# Calculated density and volume per atom for crystals of space group F-43m that contain iodine

The rows hold 11 crystals of space group F-43m that contain iodine. Their density and volume per atom are calculated values, obtained with PBE in VASP 6.6.1. The mean atomic mass is not a calculated result. It follows from the formula.

```
crystal  density (g/cm³)  mean atomic mass (u)  volume per atom (Å³)
Na4BI               2.12                    38                  30.0
Na4IN               2.60                    39                  24.8
KI2                 3.09                    98                  52.4
Tl2I5               3.66                   149                  67.6
KPrI4               4.45                   115                  42.8
NaTmI4              4.63                   117                  41.8
BaHgI4              5.35                   141                  43.8
ScTeI4              5.37                   113                  35.1
HoSiI4              5.54                   117                  35.0
NdPbI4              6.30                   143                  37.7
Ta4TeI             12.56                   163                  21.6
```

The highest density belongs to Ta4TeI (12.56 g/cm³), and the lowest density to Na4BI (2.12 g/cm³). Sort the rows by density, and the mean atomic mass mostly rises along with it. One exception is ScTeI4. Its density is higher than that of Tl2I5, 5.37 g/cm³ against 3.66 g/cm³. Yet its mean atomic mass is lower, 113 u against 149 u. Tl2I5 is less dense than ScTeI4, although its atoms are heavier. They take up more room: 67.6 Å³ per atom, against 35.1 Å³. Density is mean atomic mass over volume per atom, so this explains it fully. The mean density is 3.12 g/cm³ for the 3 crystals that contain sodium, and 5.79 g/cm³ for the rest.